Here we look at 15 palladium vacancies in crystals that contain palladium. Their defect formation energy and density of states near the Fermi level were calculated with PBEsol, using GPAW 26.7.0, and are collected in the table.

| crystal | crystal structure | defect | defect formation energy (eV) | DOS within 0.4 eV of the Fermi level (states/eV per atom) |
|---|---|---|---|---|
| FePd | NiAs type | Pd vacancy, cell of 35 atoms | 1.975 | 0.92 |
| NiPdSi4 | R-3m | Pd vacancy, cell of 23 atoms | 1.909 | 0.32 |
| SrPd2 | cubic Laves | Pd vacancy, cell of 23 atoms | 1.842 | 0.44 |
| PdPtSi2 | P2_1/m | Pd vacancy, cell of 31 atoms | 1.807 | 0.25 |
| Cu3Pd | P4/mmm | Pd vacancy, −2% biaxial strain in the (001) plane, cell of 31 atoms | 1.704 | 0.33 |
| PdSeS | P2_1/c | Pd vacancy (next to 4 S), cell of 23 atoms | 1.423 | 0.28 |
| NaYPd10 | P6/mmm | Pd vacancy (8-fold site), cell of 35 atoms | 1.285 | 0.85 |
| LiPd2Sn | Heusler | Pd vacancy, cell of 31 atoms | 0.938 | 0.38 |
| PdSi | Pnma | Pd vacancy, cell of 31 atoms | 0.909 | 0.27 |
| Pd2TeSe3 | Pc | Pd vacancy (next to 4 Se and 2 Te), cell of 23 atoms | 0.885 | 0.57 |
| LiPd2Ge | Heusler | Pd vacancy, cell of 31 atoms | 0.792 | 0.39 |
| AuPd3Sn2 | P-3m1 | Pd vacancy (14-fold site), cell of 35 atoms | 0.763 | 0.37 |
| Al3Pd5 | Pbam | Pd vacancy (next to 5 Al and 7 Pd), cell of 31 atoms | 0.358 | 0.33 |
| Pd3Bi2S2 | R-3m | Pd vacancy, cell of 27 atoms | 0.169 | 0.41 |
| Pd2As | P-62m | Pd vacancy (11-fold site), cell of 26 atoms | 0.052 | 0.50 |

If we sort the crystals by density of states near the Fermi level, the defect formation energy goes up and down without a clear pattern. In this set, no crystal has a density of states near the Fermi level above that of the Pd vacancy in FePd (0.92 states/eV per atom), and none has one below that of the Pd vacancy in PdPtSi2 (0.25 states/eV per atom). Each defect is neutral, and its energy is taken relative to the pure elements with which atoms are exchanged.